### Crystals of space group I4/mmm: minimum optical phonon frequency, degree of spin polarisation near the Fermi level and maximum zone-centre phonon frequency without LO shift

The table lists minimum optical phonon frequency, degree of spin polarisation near the Fermi level and maximum zone-centre phonon frequency without LO shift for 18 crystals of space group I4/mmm, all calculated with PBEsol in the unnamed code.

| crystal | min. optical phonon at Γ (cm⁻¹) | degree of spin polarisation (%) | max. phonon at Γ, no LO shift (cm⁻¹) |
|---|---|---|---|
| Al2FeNi5 | 110.0 | 69.66 | 379.89 |
| FeCo4Ni4 | 183.3 | 67.28 | 284.87 |
| Ni2Pt | 142.8 | 66.60 | 263.99 |
| Al2CoNi5 | 130.4 | 60.38 | 365.42 |
| NiCu2Ru | 171.2 | 49.59 | 272.58 |
| Fe4Pt | 118.9 | 44.49 | 289.31 |
| Al2Ni5Pd | 102.2 | 40.31 | 359.61 |
| ZrCr2N3 | −234.8 | 39.48 | 631.05 |
| Zr2VN3 | 153.8 | 34.69 | 661.11 |
| VCd3 | 94.4 | 32.90 | 171.10 |
| ThCo2Si2 | 143.1 | 31.90 | 384.40 |
| CsCr2P2 | 62.8 | 25.56 | 404.02 |
| MnCo5Ni2 | 125.7 | 19.55 | 309.14 |
| NbRu2N3 | −225.6 | 15.41 | 624.84 |
| AlFe7 | 187.3 | 13.98 | 374.38 |
| Ru2Ge3 | 101.6 | 5.63 | 238.13 |
| ThMn2Ge2 | 114.2 | 5.49 | 289.51 |
| NiAgRh2 | 152.9 | 0.31 | 249.83 |

At the top of the range, Al2FeNi5 reaches a degree of spin polarisation near the Fermi level of 69.66 %. At the bottom stands NiAgRh2 with 0.31 %. The degree of spin polarisation near the Fermi level does not follow the minimum optical phonon frequency in any clear way across these crystals. Negative values in the table of phonon frequencies are to be read as imaginary frequencies, and they show that the structure is not stable in this form.